Computed lattice parameter c and volume per atom for a set of crystals of space group P-1 that contain selenium

For 7 crystals of space group P-1 that contain selenium, the lattice parameter c and volume per atom were computed with r2SCAN+rVV10. The program used was the unnamed code. The table summarises the results.

| crystal | c (Å) | volume per atom (Å³) |
|---|---|---|
| H5SeC9ClO | 11.2580 | 11.16 |
| ZrHfSe6 | 10.1914 | 23.84 |
| At2H2SeC6S2 | 8.9980 | 18.26 |
| H2SeC6S2I2 | 8.8647 | 17.51 |
| H2SeC6S2Br2 | 8.5359 | 16.13 |
| H2SeC6S2Cl2 | 8.4338 | 15.60 |
| VMnSn2Se8 | 7.4371 | 23.50 |

- Of the crystals in the table, H5SeC9ClO has the largest lattice parameter c, 11.2580 Å, and VMnSn2Se8 has the smallest, 7.4371 Å.
- If we compare volume per atom and lattice parameter c, no consistent pattern emerges in this set.
- In the series H2SeC6S2Cl2 8.4338 Å, H2SeC6S2Br2 8.5359 Å, H2SeC6S2I2 8.8647 Å, a single element is replaced by the next one down its group, and each replacement raises the lattice parameter c.

It should be kept in mind that such calculations cannot show whether every one of these crystals can be made, and some of them exist only on paper.